For 14 crystals of four elements, the Poisson's ratio, longitudinal speed of sound and elastic constant C33 given below were obtained from MACE-MPA-0 calculations carried out in MACE. The mean atomic mass is included for reference. It is derived from the formula rather than from the calculations.

| crystal | structure | mean atomic mass (u) | Poisson's ratio | longitudinal speed of sound (km/s) | C33 (GPa) |
|---|---|---|---|---|---|
| AlGaIn2Se6 | P-6m2 | 80 | 0.391 | 3.79 | 98 |
| ZrZnCu2Se4 | I-42m | 75 | 0.419 | 3.63 | 67 |
| Mg2ZnCdSe4 | R-3m | 68 | 0.311 | 4.34 | 109 |
| Ta2Nb2VC5 | R3m | 66 | 0.256 | 7.67 | 527 |
| ZrHfTiN3 | I4mm | 60 | 0.292 | 7.09 | 483 |
| Zr3Al2MoN2 | P3m1 | 56 | 0.281 | 6.22 | 234 |
| LiCuPt2O6 | R32 | 56 | 0.364 | 5.04 | 162 |
| LiCuIr2O6 | R3 | 55 | 0.361 | 5.27 | 165 |
| Al8Sb3As3P2 | P3m1 | 54 | 0.310 | 5.58 | 135 |
| Be3HgSeS3 | P3m1 | 50 | 0.289 | 5.14 | 181 |
| La2AlGaO6 | P4/mmm | 47 | 0.267 | 7.10 | 321 |
| YSc2Ga2N5 | R-3m | 39 | 0.303 | 7.17 | 351 |
| AgSiBO4 | I-4 | 30 | 0.322 | 6.56 | 172 |
| Al3GaPN3 | P3m1 | 28 | 0.285 | 8.06 | 275 |

No crystal in the table exceeds the elastic constant C33 of Ta2Nb2VC5 (527 GPa), and none falls below that of ZrZnCu2Se4 (67 GPa). Longitudinal speed of sound and elastic constant C33 are positively correlated in this set: crystals whose longitudinal speed of sound is higher mostly have a higher elastic constant C33. This does not apply to every pair. Al3GaPN3 has a higher longitudinal speed of sound than ZrHfTiN3 (8.06 km/s and 7.09 km/s) and nevertheless a lower elastic constant C33 (275 GPa and 483 GPa). For the crystals that contain selenium, 4 in number, the elastic constant C33 averages 114 GPa. The others average 282 GPa.